### Table of maximum atomic spin moment, electron affinity and ionisation energy for films that contain gadolinium

The calculations covered 6 films that contain gadolinium. They were done in VASP 6.6.1 with HSE06. The table records the maximum atomic spin moment, electron affinity and ionisation energy for each. Before these calculations, the structures were relaxed with PBEsol.

```
crystal        crystal structure                    film  max. spin moment of an atom (μB)  electron affinity (eV)  ionisation energy (eV)
GdCl3(0001)               P6_3/m                   8.1 Å                              6.86                    2.72                     9.1
GdGaO3(11-20)                  –  7 Å, Ga at the surface                              6.84                    4.34                     7.5
Gd2O3(0001)                P-3m1                  17.5 Å                              6.85                    1.69                     7.0
GdScO3(11-20)                  –  7 Å, Sc at the surface                              6.84                    1.83                     6.0
KGdS2(11-20)                R-3m                   4.0 Å                              6.88                    1.94                     5.7
LaGdO3(11-20)                  –  7 Å, La at the surface                              6.84                    0.95                     4.5
```

No clear pattern connected maximum atomic spin moment with electron affinity among these crystals.